We calculated the volume per atom and density of 13 crystals of two elements with MEAM, using LAMMPS, and collected the results in the table below. The column for mean atomic mass followed from the composition alone and did not depend on the calculations.

| crystal | structure | volume per atom (Å³) | density (g/cm³) | mean atomic mass (u) |
|---|---|---|---|---|
| Ni3Pd | Cu3Au type | 12.104 | 9.689 | 70.62 |
| CoCu | P3m1 | 11.477 | 8.860 | 61.24 |
| MnNi4 | I4/mmm | 11.222 | 8.574 | 57.94 |
| MnCo | CsCl type | 11.384 | 8.305 | 56.94 |
| FeCo | R-3m | 11.568 | 8.238 | 57.39 |
| ZrAg | R-3m | 20.349 | 8.123 | 99.55 |
| Fe4Co | R-3m | 11.649 | 8.049 | 56.46 |
| Fe13Ni3 | P4/mmm | 11.684 | 8.013 | 56.38 |
| AlCo | R-3m | 13.271 | 5.375 | 42.96 |
| Al2Ni | C2/c | 13.314 | 4.684 | 37.55 |
| Al2Ni | P-3m1 | 14.066 | 4.433 | 37.55 |
| Si5C3 | P3m1 | 12.639 | 2.898 | 22.06 |
| MgAl7 | R-3m | 17.300 | 2.558 | 26.65 |

- The data showed a general tendency for the density to be lower where the volume per atom was larger.
- The comparison of ZrAg with Si5C3 ran counter to this: a volume per atom of 20.349 Å³ against 12.639 Å³ came with a density of 8.123 g/cm³ against 2.898 g/cm³, so the density of ZrAg was higher.
- The higher density of ZrAg compared with Si5C3, despite its larger volume per atom, followed from its greater mean atomic mass, 99.55 u against 22.06 u. Density equals mean atomic mass over volume per atom, so the heavier atoms more than offset the larger volume.
- The calculations placed ZrAg at the top of the range in volume per atom, with 20.349 Å³, and MnNi4 at the bottom, with 11.222 Å³.